VASP 6.6.1 was used to compute the formation energy, effective electron mass, effective hole mass and volume per atom of 12 crystals of four elements with r2SCAN. The table collects the results.

| crystal | formation energy (eV/atom) | electron mass (mₑ) | hole mass (mₑ) | volume per atom (Å³) |
|---|---|---|---|---|
| HfSiGe2O8 (Cmmm) | -2.538 | 0.357 | 1.7 | 9.7 |
| LaAl2AsO6 (R32) | -2.756 | 0.335 | 1.8 | 10.4 |
| Sc3Al2InN6 (P1) | -1.469 | 0.532 | 0.6 | 10.7 |
| HfGeSn2O8 (I-4m2) | -1.918 | 0.210 | 1.7 | 12.3 |
| K3NaTe2O6 (P-3) | -1.658 | 1.179 | 2.1 | 18.3 |
| BeCd2SeS2 (Imm2) | -0.858 | 0.191 | 0.4 | 22.3 |
| ZnBeSn2As4 (I-42m) | -0.258 | 0.130 | 0.1 | 23.8 |
| Zn2Cd4Se5S (P3m1) | -0.766 | 0.113 | 0.3 | 26.2 |
| Zn2Cd3HgSe6 (Cm) | -0.676 | 0.083 | 0.2 | 26.9 |
| AlGaCu2Te4 (Pc) | -0.390 | 0.116 | 0.2 | 27.4 |
| NaIn3P2Te2 (P-4m2) | -0.528 | 0.121 | 0.9 | 31.3 |
| AlGaIn3Sb5 (Cm) | -0.236 | 0.026 | 0.1 | 32.7 |

Group the crystals by whether they contain oxygen. The 4 that do have a mean effective hole mass of 1.8 mₑ. The others have 0.3 mₑ. As a rule, the formation energy goes down as the effective hole mass goes up. It is a tendency, not a law. The tendency does not hold for K3NaTe2O6 and HfSiGe2O8. With 2.1 mₑ against 1.7 mₑ, K3NaTe2O6 has the larger effective hole mass, but with -1.658 eV/atom against -2.538 eV/atom, its formation energy is higher.